Here are 10 crystals that contain indium together with their density and mean nearest-neighbour distance. These values are calculated, not measured: the method is PBE, and the program is the unnamed code. The mean atomic mass is not a result of the calculations. It follows directly from the chemical formula.

| crystal | density (g/cm³) | mean atomic mass (u) | mean nearest-neighbour distance (Å) |
|---|---|---|---|
| InTl3CdAs4Se (R3m) | 6.483 | 121.90 | 2.71 |
| Zn2In2CdO6 (R3m) | 6.142 | 51.71 | 2.07 |
| In3BP3N (Amm2) | 4.883 | 57.77 | 2.11 |
| AlIn5Sb4AsN (Pm) | 5.402 | 98.09 | 2.54 |
| InCoCuSb (Pmn2_1) | 8.225 | 89.76 | 2.55 |
| MgIn5 (P-62m) | 6.254 | 99.73 | 3.32 |
| AlInBiP (P3m1) | 5.426 | 95.44 | 2.62 |
| AlIn5As6 (Cm) | 5.104 | 87.55 | 2.61 |
| Al2GaInSb4 (Cm) | 4.767 | 90.69 | 2.71 |
| Ta2InMo (Heusler) | 13.039 | 143.17 | 2.87 |

If we sort by mean nearest-neighbour distance, MgIn5 comes out on top with 3.32 Å and Zn2In2CdO6 ends up last with 2.07 Å. Now compare mean atomic mass with mean nearest-neighbour distance. On the whole, the crystals with a higher mean atomic mass are also the ones whose mean nearest-neighbour distance is larger.

Compare AlIn5Sb4AsN and AlIn5As6. AlIn5Sb4AsN has the higher mean atomic mass, 98.09 u against 87.55 u. But its mean nearest-neighbour distance, 2.54 Å, is smaller than the 2.61 Å of AlIn5As6. A useful pair to look at is AlIn5Sb4AsN and MgIn5. With a mean atomic mass of 98.09 u and 99.73 u they are close, yet the mean nearest-neighbour distance is 2.54 Å for AlIn5Sb4AsN and 3.32 Å for MgIn5.

With PBE, calculated volumes are usually slightly larger than measured ones, so the densities come out slightly low. Keep in mind that some of these crystals exist only on paper, and calculations of this kind cannot tell us whether all of them can be made.